The table lists the shear modulus, volume per atom, formation energy and elastic constant C11 of 10 crystals of space group R-3m, calculated with PET-OMat-S in UPET.

```
crystal    shear modulus (GPa)  volume per atom (Å³)  formation energy (eV/atom)  C11 (GPa)
SnPbSe2                  23.01                 28.90                       -0.50         75
GdYAs2                   44.04                 25.24                       -1.55        125
GaFe3Bi                  45.61                 15.58                        0.14        152
Al2AsP                   48.26                 17.45                       -0.27        155
Li2ScVRh4                52.14                 13.86                       -0.49        208
TiCdN2                   63.30                 11.59                       -0.57        361
Cu5Pt2                   64.28                 13.16                       -0.08        289
Fe6GeAs                  67.10                 11.60                       -0.07        267
Ta2Re3                  129.89                 16.21                       -0.19        455
ZrHf3N4                 134.61                 11.78                       -1.81        420
```

Crystals with a higher shear modulus tend to have a higher elastic constant C11 as well. The trend does not hold for Fe6GeAs relative to TiCdN2. The shear modulus is higher for Fe6GeAs (67.10 GPa) than for TiCdN2 (63.30 GPa), while the elastic constant C11 is lower for Fe6GeAs (267 GPa) than for TiCdN2 (361 GPa). The lowest shear modulus, 23.01 GPa, belongs to SnPbSe2, and the highest, 134.61 GPa, to ZrHf3N4.